**Degree of spin polarisation near the Fermi level, net spin moment per atom, Fermi velocity and volume per atom of crystals with the half-Heusler structure**

The table lists degree of spin polarisation near the Fermi level, net spin moment per atom, Fermi velocity and volume per atom for 14 crystals with the half-Heusler structure, calculated at the PBEsol level with VASP 6.6.1.

| crystal | degree of spin polarisation (%) | net moment per atom (μB) | mean Fermi velocity (×10⁵ m/s) | volume per atom (Å³) |
|---|---|---|---|---|
| HoNiSb | 90.3 | 1.282 | 0.7 | 20.541 |
| HoPtSb | 89.4 | 1.261 | 0.9 | 23.257 |
| CrNiSb | 92.2 | 1.003 | 3.4 | 16.258 |
| MgMnBi | 77.9 | 1.238 | 2.5 | 22.788 |
| TiVSi | 29.6 | 1.107 | 3.2 | 17.370 |
| NiReBi | 48.0 | 0.918 | 2.4 | 18.270 |
| MnCoSi | 40.7 | 1.019 | 3.2 | 12.754 |
| ErAgSn | 89.8 | 0.880 | 0.7 | 24.776 |
| PtReSb | 6.5 | 0.481 | 2.7 | 19.451 |
| LiCeBi | 79.4 | 0.421 | 1.0 | 25.217 |
| HoAuSn | 86.7 | 1.234 | 0.9 | 24.721 |
| MnCoPb | 49.1 | 1.141 | 2.7 | 18.098 |
| ErNiBi | 82.0 | 0.934 | 1.0 | 21.721 |
| ErHgSn | 89.5 | 0.775 | 0.7 | 26.735 |

Crystals with a larger volume per atom mostly have a lower Fermi velocity. Compared with HoNiSb, LiCeBi has a larger volume per atom, 25.217 Å³ against 20.541 Å³, but a higher Fermi velocity, 1.0 ×10⁵ m/s against 0.7 ×10⁵ m/s.